### Crystals of space group Amm2: electron–phonon coupling constant, formation energy and product of resistivity and mean free path

We calculated the electron–phonon coupling constant, formation energy and product of resistivity and mean free path of 7 crystals of space group Amm2 with r2SCAN, using the unnamed code, and collect the values below.

| crystal | electron–phonon coupling λ | formation energy (eV/atom) | resistivity × mean free path (×10⁻¹⁶ Ω m²) |
|---|---|---|---|
| VWSi2Ge2 | 0.21 | -0.145 | 17.09 |
| Ta2Si3Ge | 0.29 | -0.302 | 13.14 |
| TiTaAl4 | 0.30 | -0.385 | 14.04 |
| Ta3CN2 | 0.36 | -1.044 | 20.14 |
| TiTa2N3 | 0.43 | -1.393 | 14.34 |
| TiTaSi4 | 0.52 | -0.407 | 14.17 |
| La2AlSi | 0.56 | -0.656 | 19.82 |

La2AlSi reaches the largest electron–phonon coupling constant in the table (0.56), while VWSi2Ge2 has the smallest (0.21). The formation energy and the electron–phonon coupling constant tend to move in opposite directions. Where the formation energy is higher, the electron–phonon coupling constant is mostly smaller. TiTaSi4 and Ta3CN2 go against this tendency. TiTaSi4 has the higher formation energy (-0.407 eV/atom against -1.044 eV/atom), yet its electron–phonon coupling constant, 0.52, is larger than that of Ta3CN2, 0.36.